This table gives calculated values of the elastic constant C11, elastic constant C44, maximum zone-centre phonon frequency without LO shift and band gap for 12 crystals that contain arsenic. All calculations were carried out with LDA in Quantum ESPRESSO 7.5.

| crystal | structure | C11 (GPa) | C44 (GPa) | max. phonon at Γ, no LO shift (cm⁻¹) | band gap (eV) |
|---|---|---|---|---|---|
| BAs | zinc blende | 288.02 | 154.4 | 701.9 | 1.1 |
| NbAs | I4_1md | 304.33 | 83.9 | 269.6 | 0.0 |
| ScNiAs | half-Heusler | 240.40 | 83.4 | 278.1 | 0.5 |
| AlB3As2P2 | R3m | 266.05 | 77.8 | 757.3 | 0.2 |
| Al4AsP3 | P-43m | 127.26 | 59.6 | 430.2 | 1.1 |
| Al3As2P | I-4m2 | 146.99 | 56.0 | 429.6 | 1.3 |
| AlAs | zinc blende | 112.72 | 53.6 | 360.0 | 1.3 |
| ScAs | rock salt | 233.40 | 43.1 | 257.7 | 0.0 |
| Al3AsP2 | P3m1 | 154.17 | 39.9 | 440.2 | 1.2 |
| In3As2P | I-4m2 | 109.41 | 39.3 | 304.6 | 0.0 |
| InAs | zinc blende | 84.00 | 36.3 | 214.6 | 0.0 |
| Ba2AsCl | R-3m | 65.08 | 24.2 | 152.7 | 0.8 |

As the elastic constant C11 becomes higher, the elastic constant C44 mostly becomes higher too, with some exceptions. Compare ScAs with Al4AsP3: ScAs has the higher elastic constant C11 (233.40 GPa against 127.26 GPa) but the lower elastic constant C44 (43.1 GPa against 59.6 GPa). The highest elastic constant C44 here is that of BAs, 154.4 GPa, and the lowest is found for Ba2AsCl, 24.2 GPa.